## Crystals that contain rhodium: volume per atom and Debye temperature

The following table reports calculated volume per atom and Debye temperature for 17 crystals that contain rhodium. The calculations were made with SevenNet-0, and SevenNet was used throughout.

| crystal | volume per atom (Å³) | elastic Debye temperature (K) |
|---|---|---|
| Co13Rh3 (Cmm2) | 11.4 | 368.90 |
| NiRh3 (Cu3Au type) | 13.5 | 368.33 |
| Al4Ni2RhRu (R-3m) | 12.9 | 335.46 |
| FeCoPtRh (Pmmm) | 13.2 | 332.71 |
| Al5Ni3CuRh (P4mm) | 12.6 | 324.71 |
| Co7Rh3Ru2 (P321) | 12.3 | 319.70 |
| TiTaCo2Rh2Ru2 (Pmmm) | 13.7 | 308.13 |
| Al6Co2Pt2RhRu (I4mm) | 13.3 | 307.54 |
| Nb6CoRh (P-4m2) | 16.9 | 306.58 |
| TiCoRhRu (Pmmm) | 13.5 | 296.18 |
| TaRh6Mo (P-6m2) | 14.7 | 292.91 |
| Ni2Pt2RhRu (C2) | 13.6 | 282.54 |
| PtRhRu2 (P3m1) | 14.5 | 262.06 |
| ThRh3 (Cu3Au type) | 17.7 | 228.02 |
| LiYRhSb (F-43m) | 18.5 | 223.15 |
| RhTe (NiAs type) | 20.5 | 195.20 |
| RhSb3 (Im-3) | 25.8 | 189.28 |

In general, a higher Debye temperature is accompanied by a smaller volume per atom, though the relation is not strict. The tendency does not hold for NiRh3 and Co7Rh3Ru2. With a Debye temperature of 368.33 K, NiRh3 lies above Co7Rh3Ru2 at 319.70 K, yet the volume per atom of NiRh3 is larger, with 13.5 Å³ against 12.3 Å³. A further exception is found in Nb6CoRh and Ni2Pt2RhRu: Nb6CoRh has the higher Debye temperature (306.58 K against 282.54 K), yet its volume per atom (16.9 Å³) is larger than that of Ni2Pt2RhRu (13.6 Å³).